Calculation setup: PET-OMat-S, code UPET 0.3.1. The table gives density, Poisson's ratio and mean nearest-neighbour distance for 8 crystals that contain tungsten. Unlike the other columns, mean atomic mass follows from the formula and was not calculated.

| crystal | density (g/cm³) | mean atomic mass (u) | Poisson's ratio | mean nearest-neighbour distance (Å) |
|---|---|---|---|---|
| V2ReW (Heusler) | 13.69 | 118.0 | 0.3303 | 2.6492 |
| TaW3Si8 (Immm) | 9.50 | 79.8 | 0.2036 | 2.6380 |
| VWSi2Ge2 (Cmmm) | 8.49 | 72.7 | 0.2010 | 2.6188 |
| Co6WMo (P-6m2) | 11.46 | 79.2 | 0.2696 | 2.4951 |
| W3Mo5N8 (P-3m1) | 11.66 | 71.5 | 0.2606 | 2.1631 |
| CrW2CN2 (Amm2) | 13.13 | 76.6 | 0.2816 | 2.1386 |
| Fe2WB4 (Immm) | 9.66 | 48.4 | 0.2597 | 1.9422 |
| TaWO5 (Amm2) | 7.42 | 63.5 | 0.3339 | 1.9400 |

Mean nearest-neighbour distance tends to follow mean atomic mass: the entries with a higher mean atomic mass mostly show a larger mean nearest-neighbour distance. Co6WMo goes against this: its mean atomic mass is higher than that of VWSi2Ge2 (79.2 u against 72.7 u), yet its mean nearest-neighbour distance is smaller (2.4951 Å against 2.6188 Å). The mean nearest-neighbour distance of V2ReW is the largest in the set (2.6492 Å), and that of TaWO5 is the smallest (1.9400 Å).